The table below lists the minimum optical phonon frequency and longitudinal speed of sound of 12 crystals of space group P4/mmm, all calculated with PET-OMat-S in UPET.

| crystal | min. optical phonon at Γ (cm⁻¹) | longitudinal speed of sound (km/s) |
|---|---|---|
| GaTlSeS | -124.5 | 3.170 |
| GaSnTe2 | 37.2 | 3.282 |
| MnZn2Au | 67.5 | 3.756 |
| AlInPt5 | 59.8 | 3.911 |
| GeSnS2 | -162.3 | 4.338 |
| MnFe2CoPt2 | 61.1 | 4.639 |
| SrZnO2 | -112.4 | 5.508 |
| MnFe6Ge | 123.0 | 5.564 |
| LaHfN2 | -184.2 | 5.701 |
| TaMoC2 | 71.5 | 6.841 |
| ZrHfTi2N4 | 111.9 | 7.420 |
| KScTi2O6 | -252.9 | 8.149 |

In this table there is no clear relation between the minimum optical phonon frequency and the longitudinal speed of sound.

Before going further, check the phonon frequencies in the table for negative values. By convention these denote imaginary frequencies, which show that the structure is not stable as it stands.